Table of computed volume per atom and density for crystals of space group Immm that contain oxygen

We compute the volume per atom and density of 17 crystals of space group Immm that contain oxygen with SevenNet-0, using SevenNet 0.13.0, and collect the results in the table below. The mean atomic mass does not come from the calculations but follows directly from the formula.

| crystal | volume per atom (Å³) | density (g/cm³) | mean atomic mass (u) |
|---|---|---|---|
| Hf2GeO6 | 10.413 | 9.313 | 58.40 |
| ZrHf2O6 | 11.049 | 9.088 | 60.47 |
| Hf2TiO6 | 10.395 | 8.890 | 55.65 |
| HfSiSn2O8 | 11.464 | 6.904 | 47.67 |
| Zr2GeO6 | 10.756 | 6.022 | 39.01 |
| TiRu2GeO8 | 10.633 | 5.865 | 37.55 |
| NbVSn2O8 | 12.118 | 5.815 | 42.44 |
| HfTiSi2O8 | 9.825 | 5.782 | 34.21 |
| Sr2CuO3 | 14.906 | 5.325 | 47.80 |
| ZrSi2SnO8 | 10.355 | 5.266 | 32.84 |
| Mg2CdO3 | 11.078 | 5.222 | 34.84 |
| Nb3VO8 | 12.177 | 5.201 | 38.14 |
| ZrTi2O6 | 10.051 | 5.194 | 31.44 |
| Si3SnO8 | 9.172 | 4.993 | 27.58 |
| Ba2SrCaO8 | 15.596 | 4.706 | 44.20 |
| Li2PdO2 | 10.799 | 4.684 | 30.46 |
| Ca2CuO3 | 12.753 | 4.160 | 31.95 |

Hf2GeO6 has the highest density in the table (9.313 g/cm³), and Ca2CuO3 has the lowest density (4.160 g/cm³). The mean atomic mass and the density follow a common trend: where the mean atomic mass is higher, the density is usually higher too. The trend does not hold for Ba2SrCaO8 and HfTiSi2O8. Although the mean atomic mass of Ba2SrCaO8 is higher (44.20 u against 34.21 u), its density is lower (4.706 g/cm³ against 5.782 g/cm³). A larger volume per atom explains why Ba2SrCaO8 is less dense than HfTiSi2O8 even with heavier atoms. Its 15.596 Å³ per atom exceeds the 9.825 Å³ of HfTiSi2O8, and density depends on mean atomic mass divided by volume per atom. We split the table into the 5 crystals that contain hafnium and the others. Their mean density is 7.995 g/cm³ and 5.204 g/cm³, respectively.